# Calculated mean nearest-neighbour distance and minimum direct gap of sheets that contain arsenic

Each row holds one of 8 sheets that contain arsenic, together with its mean nearest-neighbour distance and minimum direct gap. The values come from LDA calculations run in GPAW.

\begin{tabular}{lrrr}
\hline
crystal & form & mean nearest-neighbour distance (Å) & minimum direct gap (eV) \\
\hline
SiPbSbAs & single layer & 2.4887 & 1.0 \\
BAs & 2 layers & 1.9304 & 0.2 \\
SbAsTeSe2 & single layer & 2.7374 & 0.8 \\
BiAsTe2S & single layer & 2.7876 & 1.1 \\
AlAs & single layer & 2.3288 & 2.3 \\
ZrHfAs2I2 & single layer & 2.7600 & 0.9 \\
BiAsTeSe2 & parallel, Te over Se & 2.7979 & 0.7 \\
SbAsTe2Se & single layer & 2.8121 & 0.7 \\
\hline
\end{tabular}

At the top end of the minimum direct gap range stands AlAs with 2.3 eV. The bottom end is BAs with 0.2 eV. No clear connection between minimum direct gap and mean nearest-neighbour distance can be seen in these data.